### Crystals that contain sulfur: calculated effective hole mass and effective electron mass

Below are effective hole mass and effective electron mass of 9 crystals that contain sulfur. They come from PBE+D3(BJ) calculations run in GPAW. No calculation was needed for the mean atomic mass. The formula gives it.

```
crystal,structure,mean atomic mass (u),hole mass (mₑ),electron mass (mₑ)
PtSnS4,P3m1,73.67,1.0,0.546
AlPSe2S2,P-4,46.67,1.0,0.778
SnSeS,P-3m1,76.58,0.7,0.320
Sn2Se3S,P-3m1,84.40,0.6,0.285
PtSn3Se3S5,Pm,79.04,0.6,0.566
SiSnSe3S,P3m1,69.29,0.5,0.352
Sn5Se3S7,Cm,70.33,0.5,0.329
Zn2TeS,P3m1,72.60,0.2,0.134
In6Te5S,Cm,113.25,0.2,0.113
```

For the effective electron mass, In6Te5S marks the low end of the table and AlPSe2S2 the high end. The effective hole mass and the effective electron mass tend to rise together. The tendency does not hold for SnSeS and SiSnSe3S. SnSeS has a larger effective hole mass (0.7 mₑ vs. 0.5 mₑ). Its effective electron mass is nonetheless smaller (0.320 mₑ vs. 0.352 mₑ). Sn2Se3S and Sn5Se3S7 form one more exception. Sn2Se3S has the larger effective hole mass of the two, 0.6 mₑ against 0.5 mₑ. Its effective electron mass is smaller all the same, 0.285 mₑ against 0.329 mₑ.